The table below gives the band gap, volume per atom, density and formation energy of 12 crystals that contain chlorine, calculated with PBEsol in SIESTA 5.4.2.

| crystal | band gap (eV) | volume per atom (Å³) | density (g/cm³) | formation energy (eV/atom) |
|---|---|---|---|---|
| LuH2Cl (P6/mmm) | 0.00 | 14.8 | 5.95 | -1.2181 |
| Li3Ag2BrCl4 (R3m) | 1.96 | 23.3 | 3.26 | -1.2983 |
| Zr2HfWCl12 (R-3m) | 0.00 | 29.0 | 3.48 | -1.4681 |
| CsTaCl3 (P6_3/mmc) | 0.00 | 26.0 | 5.37 | -1.4871 |
| K2WCl6 (Fm-3m) | 0.00 | 25.3 | 3.47 | -1.4977 |
| RbKWCl6 (F-43m) | 0.00 | 25.9 | 3.72 | -1.5170 |
| K2PdCl4 (P4/mmm) | 1.41 | 28.2 | 2.75 | -1.5655 |
| Na4AgBr2Cl3 (Immm) | 2.80 | 23.3 | 3.32 | -1.5774 |
| CsVCl3 (P6_3/mmc) | 0.00 | 25.5 | 3.78 | -1.7935 |
| Na3ICl2 (C2/c) | 3.88 | 25.9 | 2.85 | -1.8087 |
| Ca2CoCl2O2 (I4/mmm) | 0.00 | 15.5 | 3.71 | -2.2608 |
| CaCl2 (fluorite) | 5.02 | 24.4 | 2.52 | -2.6054 |

Knowing the density of a crystal here tells you little about its volume per atom. In these notes, density always means mean atomic mass over volume per atom. The conversion is simple: mass in u, volume in Å³, and a factor of 1.6605 for g/cm³.